### Density and mean nearest-neighbour distance for a set of crystals that contain antimony

VASP 6.6.1 calculations with revTPSS gave the density and mean nearest-neighbour distance of the 16 crystals that contain antimony in the table. Mean atomic masses come from the chemical formulas, not from the calculations.

| crystal | structure | mean atomic mass (u) | density (g/cm³) | mean nearest-neighbour distance (Å) |
|---|---|---|---|---|
| CaSb2O6 | P-31m | 42.18 | 5.14 | 2.054 |
| LiSbS2 | P4/mmm | 48.21 | 4.05 | 2.631 |
| Ga3InSbP3 | Cm | 67.33 | 4.74 | 2.412 |
| LiSbSe2 | Pmmn | 71.66 | 5.22 | 2.758 |
| Ga2SbP | P-4m2 | 73.05 | 5.00 | 2.466 |
| SrMg2Sb2 | P-3m1 | 75.95 | 4.16 | 2.978 |
| AlIn4SbAs5P | Cm | 84.47 | 5.06 | 2.560 |
| GaAlSb2 | P-4m2 | 85.06 | 4.85 | 2.661 |
| GaInSbAs | R3m | 95.31 | 5.51 | 2.555 |
| In4Sb3P | P-43m | 106.94 | 5.43 | 2.700 |
| SrPd2Sb2 | I4/mmm | 108.80 | 7.77 | 2.828 |
| PdSb | NiAs type | 114.09 | 9.42 | 2.737 |
| InSb | Immm | 118.29 | 7.38 | 3.015 |
| PtSb4 | Ccce | 136.42 | 9.19 | 2.813 |
| BiSbTe3 | Cc | 142.71 | 7.17 | 2.931 |
| HgSb | Pbca | 161.18 | 9.20 | 2.772 |

On the whole, the mean atomic mass is higher for crystals whose mean nearest-neighbour distance is larger. An exception: SrMg2Sb2 has a larger mean nearest-neighbour distance than PdSb (2.978 Å against 2.737 Å), yet its mean atomic mass is lower (75.95 u against 114.09 u). LiSbSe2 and HgSb have nearly the same mean nearest-neighbour distance (2.758 Å and 2.772 Å) but clearly different mean atomic masses (71.66 u and 161.18 u).